Calculations with PBE, run in the unnamed plane-wave code, gave the volume per atom, elastic constant C12, elastic constant C13 and elastic constant C33 of 10 crystals of space group I4/mmm, which are listed in the table.

```
crystal    volume per atom (Å³)  C12 (GPa)  C13 (GPa)  C33 (GPa)
TaBe12                    8.624      -7.13      60.58      260.2
Cs2HgPdI6                44.889       8.45       3.14       24.5
TaAl2Ni                  14.800      88.07     117.23      214.8
Cs2RbF3                  27.097      17.49      12.26       38.8
YIn2BN4                  12.665      50.76     127.19      476.6
Al2Pt                    15.349     154.49      85.29      341.8
TaW3Si8                  13.920      54.05      94.54      497.0
Be12Co                    8.048      28.71      31.79      312.7
Cs2RbCl3                 42.217      12.18       5.05       27.9
Sn                       27.739      44.36      47.87       39.7
```

The elastic constant C33 and the volume per atom mostly ran in opposite directions: crystals with a higher elastic constant C33 generally showed a smaller volume per atom. The tendency did not hold for TaW3Si8 and Be12Co. Although the elastic constant C33 of TaW3Si8 was higher (497.0 GPa, compared with 312.7 GPa), its volume per atom came out larger (13.920 Å³, compared with 8.048 Å³).